Calculated Young's modulus and formation energy for crystals that contain mercury

For 10 crystals that contain mercury, MACE-MPA-0 calculations in MACE 0.3.16 yield the Young's modulus and formation energy shown in the table.

```
crystal       structure  Young's modulus (GPa)  formation energy (eV/atom)
ZrCu2Hg         Heusler                 128.02                      -0.115
Mg2ZnHgO4          P4mm                 104.65                      -1.747
V2HgS4           spinel                  71.52                      -0.663
ScZrAg3Hg3           Pm                  64.46                      -0.139
Hg3Te2S           I-4m2                  38.97                      -0.153
HgTe        zinc blende                  38.70                      -0.191
MgHg3S2O2          P3m1                  38.23                      -0.602
ZnHgTeS           P-4m2                  35.11                      -0.353
Mn2Hg2SeS3          R3m                  31.90                      -0.331
Mg2In2HgSn           Pm                  17.97                      -0.072
```

The table shows no clear relation between the formation energy and the Young's modulus. The formation energy ranges from -1.747 eV/atom for Mg2ZnHgO4 up to -0.072 eV/atom for Mg2In2HgSn.